# Computed Debye temperature, density and formation energy of crystals that contain selenium

The table lists the Debye temperature, density and formation energy of 8 crystals that contain selenium, calculated with HSE06 in VASP. The mean atomic mass is not a result of the calculations but follows from the formula.

\begin{tabular}{lrrrrr}
\hline
crystal & structure & elastic Debye temperature (K) & density (g/cm³) & formation energy (eV/atom) & mean atomic mass (u) \\
\hline
Ga2SiSe & I-42d & 339.25 & 4.4 & -0.31 & 61.6 \\
Ga4Si2SeS & I-4 & 360.45 & 4.1 & -0.31 & 55.8 \\
GaAgSe2 & I-42d & 214.47 & 5.6 & -0.59 & 83.9 \\
Cd2SeS & I-42d & 205.62 & 5.1 & -0.75 & 84.0 \\
AlCuSe2 & I-42d & 300.89 & 4.7 & -0.82 & 62.1 \\
ZrSiSe4 & I4\_1/amd & 306.03 & 4.9 & -0.89 & 72.5 \\
Mg2InAgSe4 & I-42m & 211.18 & 4.5 & -0.99 & 73.4 \\
Ca2InAgSe4 & I-42m & 142.24 & 4.0 & -1.23 & 77.3 \\
\hline
\end{tabular}

Ca2InAgSe4 shows the lowest Debye temperature, 142.24 K, and Ga4Si2SeS the highest, 360.45 K. The Debye temperature and the mean atomic mass largely move in opposite directions. Compare GaAgSe2 with Mg2InAgSe4: GaAgSe2 has the higher Debye temperature (214.47 K versus 211.18 K) but the higher mean atomic mass (83.9 u versus 73.4 u).